**Crystals with the cubic perovskite structure and their calculated elastic constant C12 and Debye temperature**

Each of the 11 crystals with the cubic perovskite structure in the table was calculated with PBE using VASP, and the columns give their elastic constant C12 and Debye temperature.

| crystal | C12 (GPa) | elastic Debye temperature (K) |
|---|---|---|
| RbSnBr3 | 7 | 143.6 |
| CsCaCl3 | 11 | 225.4 |
| RbHgF3 | 33 | 197.2 |
| LaTlO3 | 76 | 282.0 |
| BaZrO3 | 79 | 522.3 |
| HfSnO3 | 88 | 438.1 |
| HfPbO3 | 89 | 402.6 |
| MgTiO3 | 104 | 730.9 |
| TaHgO3 | 119 | 354.0 |
| TiBiO3 | 128 | 337.3 |
| AlInO3 | 136 | 557.8 |

Of the crystals listed, AlInO3 has the highest elastic constant C12, 136 GPa, and RbSnBr3 the lowest, 7 GPa. On the whole, the Debye temperature is higher where the elastic constant C12 is higher. TiBiO3 and BaZrO3 go against this trend. TiBiO3 has the higher elastic constant C12 of the two (128 GPa against 79 GPa), yet its Debye temperature, 337.3 K, is lower than that of BaZrO3, 522.3 K. Averaged over the 8 crystals that contain oxygen, the elastic constant C12 is 102 GPa. For the remaining crystals the mean is 17 GPa.